**Maximum shift of a host atom and outward shift of the neighbours of point defects in crystals that contain gold**

Below are 11 point defects in crystals that contain gold. Their maximum shift of a host atom and outward shift of the neighbours come from calculations with r2SCAN in VASP 6.6.1.

```
crystal     crystal structure                                      defect  max. shift of a host atom (Å)  mean outward shift of neighbours (Å)
Sr2Au2AsP               P-6m2         Au-on-As antisite, cell of 24 atoms                           0.14                                   0.1
In2Au2BiSb              P-4m2  In vacancy (site 1 of 2), cell of 23 atoms                           0.26                                   0.1
AgAuF4                 I4/mcm         Ag-on-Au antisite, cell of 24 atoms                           0.03                                   0.0
ScAuGe                 P6_3mc         Sc-on-Ge antisite, cell of 36 atoms                           0.16                                   0.0
K3AuGe4                  Pmmn                Au vacancy, cell of 31 atoms                           0.21                                   0.0
Mg2Au3                  P-3m1         Au-on-Mg antisite, cell of 30 atoms                           0.49                                   0.0
Zr3Au                   Pm-3n         Au-on-Zr antisite, cell of 32 atoms                           0.06                                   0.0
Ag6AuPd                P4/mmm         Pd-on-Au antisite, cell of 32 atoms                           0.02                                   0.0
ScAuSi                  P-6m2  Sc vacancy (site 2 of 2), cell of 23 atoms                           0.12                                  -0.1
Au2Pb             cubic Laves                Pb vacancy, cell of 23 atoms                           0.53                                  -0.1
CaAuAs               P6_3/mmc                Au vacancy, cell of 23 atoms                           0.12                                  -0.1
```

In this table, the maximum shift of a host atom and the outward shift of the neighbours do not seem to be related.